Using FLEUR MaX-R8.1 with WC, density of states near the Fermi level and Fermi velocity were computed for 19 crystals that contain phosphorus, and these values make up the table below. The crystal structures used here had previously been relaxed with PBEsol. Keep in mind that the mean atomic mass follows from the formula alone.

```
crystal  structure  mean atomic mass (u)  DOS within 0.2 eV of the Fermi level (states/eV per atom)  mean Fermi velocity (×10⁵ m/s)
TaNbAsP       Imm2                 94.94                                                       0.15                             3.4
CdSnP2        P3m1                 73.27                                                       0.16                             3.0
SnP           I4mm                 74.84                                                       0.25                            13.6
NbP        WC type                 61.94                                                       0.26                             3.1
GaBSbP        Pmm2                 58.32                                                       0.31                             8.0
InBP2         R-3m                 46.89                                                       0.36                             9.6
GaP      NiAs type                 50.35                                                       0.36                             7.6
MoP        WC type                 63.46                                                       0.39                             6.3
Mo2AsP       P-6m2                 74.45                                                       0.43                             5.7
AlInP2        R-3m                 50.94                                                       0.47                             5.8
NbP       P6_3/mmc                 61.94                                                       0.50                             4.3
WP          I4_1md                107.41                                                       0.53                             4.8
GaInP2        R-3m                 61.62                                                       0.54                             7.1
MnWAsP        P3m1                 86.17                                                       0.57                             3.5
MnMoAsP       P3m1                 64.20                                                       0.59                             3.3
MoP         I4_1md                 63.46                                                       0.59                             4.1
CrFeAsP       P3m1                 53.43                                                       0.62                             3.2
NbP      rock salt                 61.94                                                       0.73                             6.8
Fe2GeP       P-6m2                 53.82                                                       0.93                             2.2
```

The density of states near the Fermi level ranges from 0.15 states/eV per atom for TaNbAsP up to 0.93 states/eV per atom for Fe2GeP. No clear connection between Fermi velocity and density of states near the Fermi level can be read from these values.